**Computed mean nearest-neighbour distance and surface energy in films that contain tungsten**

The mean nearest-neighbour distance and surface energy shown below were computed for 11 films that contain tungsten using PET-OMAD-S in UPET.

```
crystal	crystal structure	film	mean nearest-neighbour distance (Å)	surface energy (J/m²)
IrWO4(010)	Cmmm	6.7 Å	1.96	1.072
WP2(100)	C2/m	14.9 Å	2.39	1.693
WSiGe(100)	C2/m	8.3 Å	2.59	2.122
TiWSi4(010)	Amm2	5.0 Å	2.53	2.150
ZrWSi2(010)	Pmc2_1	10.0 Å	2.51	2.197
W2MoSi6(001)	Fmmm	20.4 Å	2.55	2.207
WP(001)	Pnma	12.5 Å	2.44	2.362
Ir3W(0001)	P6_3/mmc	4.4 Å	2.56	2.582
WMo2(010)	Cmmm	20.0 Å	2.68	3.253
TaW(110)	Cmme	7.9 Å	2.62	3.269
W3Mo2(010)	Fmmm	8.9 Å	2.65	3.277
```

The largest mean nearest-neighbour distance in the table belongs to WMo2(010) (2.68 Å), and the smallest to IrWO4(010) (1.96 Å). In most cases, a crystal with a higher surface energy than another also has a larger mean nearest-neighbour distance. An example of an exception is provided by WP(001) and WSiGe(100). The surface energy is higher for WP(001) (2.362 J/m²) than for WSiGe(100) (2.122 J/m²), but the mean nearest-neighbour distance is smaller for WP(001), at 2.44 Å against 2.59 Å.